### Films that contain boron: mean nearest-neighbour distance and maximum atomic spin moment

For 14 films that contain boron, the mean nearest-neighbour distance and maximum atomic spin moment were computed at the PBE level with VASP 6.6.1. The results are collected in the table.

| crystal | crystal structure | film | mean nearest-neighbour distance (Å) | max. spin moment of an atom (μB) |
|---|---|---|---|---|
| V3Cr2B10(11-20) | – | 8 Å, Cr at the surface | 1.896 | 1.282 |
| Co3NiB2(110) | Fmm2 | 3.6 Å | 1.957 | 1.442 |
| FeNiB2(010) | Amm2 | 8.8 Å | 1.934 | 2.036 |
| Al2Fe5B3(001) | – | 7 Å, Al at the surface | 2.044 | 1.808 |
| Fe4B3(001) | C2/c | 3.7 Å | 1.919 | 2.310 |
| Ga2Fe5B3(001) | – | 7 Å, Ga at the surface | 2.051 | 1.785 |
| Co2MoB4(100) | Immm | 4.5 Å | 1.912 | 0.710 |
| FeCoB(010) | Pbcm | 10.1 Å | 2.059 | 2.639 |
| FeNi3B2(110) | Fmm2 | 7.3 Å | 2.031 | 2.644 |
| Fe5B3P2(001) | – | 7 Å, P at the surface | 2.027 | 1.533 |
| Cr3Fe2B5(001) | – | 7 Å, Fe at the surface | 1.937 | 1.828 |
| Co2B(101) | I4/mcm | 6.5 Å | 2.039 | 1.303 |
| MnCo2B3(100) | – | 8 Å, Mn at the surface | 1.930 | 2.899 |
| CoNiB(110) | Fmmm | 7.2 Å | 2.031 | 1.282 |

For these crystals, the mean nearest-neighbour distance cannot be judged from the maximum atomic spin moment, as no clear trend is seen. Averaged over the 8 crystals that contain iron, the maximum atomic spin moment is 2.073 μB. For the other crystals the average is 1.486 μB. Of all entries, the maximum atomic spin moment is largest for MnCo2B3(100) (2.899 μB) and smallest for Co2MoB4(100) (0.710 μB).